The following table covers 12 crystals of space group P3m1. It shows their calculated formation energy, density and volume per atom, obtained with r2SCAN in the unnamed plane-wave code. The mean atomic mass follows from the formula alone. No calculation of the crystal is needed for it.

```json
[
  {"crystal": "WSiN2", "mean atomic mass (u)": 60, "formation energy (eV/atom)": -0.68, "density (g/cm³)": 9.592, "volume per atom (Å³)": 10.384},
  {"crystal": "Zr2VCN2", "mean atomic mass (u)": 46, "formation energy (eV/atom)": -1.40, "density (g/cm³)": 6.769, "volume per atom (Å³)": 11.179},
  {"crystal": "GaIn5N6", "mean atomic mass (u)": 61, "formation energy (eV/atom)": -0.15, "density (g/cm³)": 6.763, "volume per atom (Å³)": 14.892},
  {"crystal": "TiCdN2", "mean atomic mass (u)": 47, "formation energy (eV/atom)": -0.75, "density (g/cm³)": 6.468, "volume per atom (Å³)": 12.085},
  {"crystal": "Ni3Cu3Se5S", "mean atomic mass (u)": 66, "formation energy (eV/atom)": -0.19, "density (g/cm³)": 6.104, "volume per atom (Å³)": 17.993},
  {"crystal": "Ga2In4As3N3", "mean atomic mass (u)": 72, "formation energy (eV/atom)": -0.06, "density (g/cm³)": 6.045, "volume per atom (Å³)": 19.813},
  {"crystal": "Zn2GeO3", "mean atomic mass (u)": 42, "formation energy (eV/atom)": -1.24, "density (g/cm³)": 5.140, "volume per atom (Å³)": 13.535},
  {"crystal": "NbAlN2", "mean atomic mass (u)": 37, "formation energy (eV/atom)": -1.03, "density (g/cm³)": 5.130, "volume per atom (Å³)": 11.970},
  {"crystal": "YAl2Ga3N6", "mean atomic mass (u)": 36, "formation energy (eV/atom)": -1.02, "density (g/cm³)": 5.008, "volume per atom (Å³)": 12.050},
  {"crystal": "AlGa3PN3", "mean atomic mass (u)": 39, "formation energy (eV/atom)": -0.62, "density (g/cm³)": 4.919, "volume per atom (Å³)": 13.046},
  {"crystal": "AlGa2PN2", "mean atomic mass (u)": 38, "formation energy (eV/atom)": -0.61, "density (g/cm³)": 4.553, "volume per atom (Å³)": 13.701},
  {"crystal": "CaTiN2", "mean atomic mass (u)": 29, "formation energy (eV/atom)": -1.35, "density (g/cm³)": 3.795, "volume per atom (Å³)": 12.684}
]
```

Compare the columns for mean atomic mass and density. Where the mean atomic mass is higher, the density is mostly higher too. Not every pair fits. Compare Ga2In4As3N3 (mean atomic mass 72 u, density 6.045 g/cm³) with Zr2VCN2 (mean atomic mass 46 u, density 6.769 g/cm³). The mean atomic mass is higher for Ga2In4As3N3, and yet the density is lower. Why is Ga2In4As3N3 less dense than Zr2VCN2 when its atoms are heavier? Its atoms take up more room, with 19.813 Å³ against 11.179 Å³. Density equals mean atomic mass divided by volume per atom, and here the volume wins. Likewise, compare Ni3Cu3Se5S with WSiN2. The mean atomic mass is higher for Ni3Cu3Se5S, at 66 u rather than 60 u. The density does not follow this order. It is lower for Ni3Cu3Se5S, 6.104 g/cm³ against 9.592 g/cm³. The heavier atoms of Ni3Cu3Se5S would, on their own, raise its density. Its volume per atom, however, is 17.993 Å³, while that of WSiN2 is 10.384 Å³. Density is mass divided by volume, so the larger volume makes Ni3Cu3Se5S the less dense of the two.